Using GPAW with PBEsol, we calculated the formation energy and elastic constant C11 of 7 crystals of space group I4/mmm that contain sulfur. The table summarizes the values. Unlike the other columns, the mean atomic mass comes from the formula alone, not from the calculations.

| crystal | mean atomic mass (u) | formation energy (eV/atom) | C11 (GPa) |
|---|---|---|---|
| Ga3SbS4 | 57.40 | −0.36 | 127.13 |
| MgPb2SeS2 | 96.97 | −0.77 | 98.20 |
| SnPb2SeS2 | 112.70 | −0.51 | 97.39 |
| Pb3SeS2 | 127.45 | −0.54 | 96.84 |
| Li6SeS2 | 20.53 | −1.31 | 80.81 |
| Na6SeS2 | 31.23 | −1.06 | 51.07 |
| K6SeS2 | 41.96 | −1.09 | 32.00 |

The formation energy and the elastic constant C11 mostly move in the same direction. A crystal with a higher formation energy usually also has a higher elastic constant C11. Compare SnPb2SeS2 and MgPb2SeS2: the formation energy is higher for SnPb2SeS2 (−0.51 eV/atom as opposed to −0.77 eV/atom), yet the elastic constant C11 of SnPb2SeS2 is lower, at 97.39 GPa against 98.20 GPa.